## Calculated work function and mean nearest-neighbour distance of films with (110) faces

The table lists the work function and mean nearest-neighbour distance of 10 films with (110) faces, all calculated with PBE in VASP 6.6.1.

```json
[
  {"crystal": "NaBi(110)", "crystal structure": "–", "film": "7 Å, Na at the surface", "work function (eV)": 3.78, "mean nearest-neighbour distance (Å)": 3.41},
  {"crystal": "YAu(110)", "crystal structure": "CsCl type", "film": "5.1 Å", "work function (eV)": 3.30, "mean nearest-neighbour distance (Å)": 2.93},
  {"crystal": "Sr2ZnAg3(110)", "crystal structure": "–", "film": "8 Å, Zn at the surface", "work function (eV)": 3.13, "mean nearest-neighbour distance (Å)": 2.92},
  {"crystal": "TaMo(110)", "crystal structure": "–", "film": "9 Å, Ta at the surface", "work function (eV)": 4.77, "mean nearest-neighbour distance (Å)": 2.73},
  {"crystal": "MgPtSb(110)", "crystal structure": "half-Heusler", "film": "11.2 Å", "work function (eV)": 4.29, "mean nearest-neighbour distance (Å)": 2.68},
  {"crystal": "CoNiPt2(110)", "crystal structure": "Pmmm", "film": "8.7 Å", "work function (eV)": 5.25, "mean nearest-neighbour distance (Å)": 2.59},
  {"crystal": "Al2In3P5(110)", "crystal structure": "–", "film": "10 Å, Al at the surface", "work function (eV)": 4.88, "mean nearest-neighbour distance (Å)": 2.57},
  {"crystal": "MnCo2Pd(110)", "crystal structure": "P4mm", "film": "5.8 Å", "work function (eV)": 4.55, "mean nearest-neighbour distance (Å)": 2.46},
  {"crystal": "NiSi(110)", "crystal structure": "P2_13", "film": "9.6 Å", "work function (eV)": 4.73, "mean nearest-neighbour distance (Å)": 2.32},
  {"crystal": "MnFe2N3(110)", "crystal structure": "–", "film": "9 Å, Mn at the surface", "work function (eV)": 5.16, "mean nearest-neighbour distance (Å)": 1.78}
]
```

As a rule, the crystals with the larger mean nearest-neighbour distance show the smaller work function. CoNiPt2(110) and NiSi(110) run against this trend: CoNiPt2(110) has the larger mean nearest-neighbour distance (2.59 Å against 2.32 Å), yet its work function is larger, 5.25 eV against 4.73 eV. Of all entries, NaBi(110) shows the largest mean nearest-neighbour distance (3.41 Å), while MnFe2N3(110) shows the smallest (1.78 Å).